## Calculated density of states near the Fermi level and work function for films that contain silicon

Here are 16 films that contain silicon. The density of states near the Fermi level and work function in each row come from PBEsol calculations run in SIESTA 5.4.2.

```
crystal            crystal structure                     film  DOS within 0.2 eV of the Fermi level (states/eV per atom)  work function (eV)
PtSi(100)                       Pnma                   13.9 Å                                                       0.29                 5.0
Al6Ni5Ru5Si4(110)                  –  10 Å, Si at the surface                                                       0.30                 4.9
Fe5Ru2Si7(110)                     –  14 Å, Ru at the surface                                                       0.30                 4.9
PdSi(001)                          –  12 Å, Si at the surface                                                       0.40                 4.6
Si2GeC(11-20)                   P3m1                    5.2 Å                                                       0.44                 4.8
MoSi2(001)                    I4/mmm                    7.8 Å                                                       0.47                 4.4
Y2Al3SiSn(010)                    Cm                   10.3 Å                                                       0.48                 3.7
TiSi2(010)                      Fddd                   12.3 Å                                                       0.50                 4.5
NiRuSi4(101)                  P4/mmm                    9.5 Å                                                       0.52                 5.0
Co2NiSi6(100)                   Immm                    7.5 Å                                                       0.52                 5.0
Ti2SiGe3(001)                   P2/c                    4.3 Å                                                       0.69                 3.7
NbVSi4(0001)                       –   8 Å, Nb at the surface                                                       0.75                 3.6
Ni3W2Si4(111)                      –    9 Å, W at the surface                                                       0.91                 4.0
CoNiSi(100)                     Pnma                    7.4 Å                                                       0.96                 4.3
Ta2NbSi2Ge4(001)                C222                    6.7 Å                                                       1.00                 4.1
Mn2NiSi(100)                   I-4m2                    3.6 Å                                                       1.21                 3.6
```

Crystals with a larger work function mostly have a lower density of states near the Fermi level. Compare NiRuSi4(101) and PdSi(001). The work function of NiRuSi4(101) is larger, 5.0 eV against 4.6 eV, but its density of states near the Fermi level is higher: 0.52 states/eV per atom against 0.40 states/eV per atom. If we group by whether the crystals contain ruthenium, the 3 that do average 0.37 states/eV per atom in density of states near the Fermi level, and the others 0.66 states/eV per atom.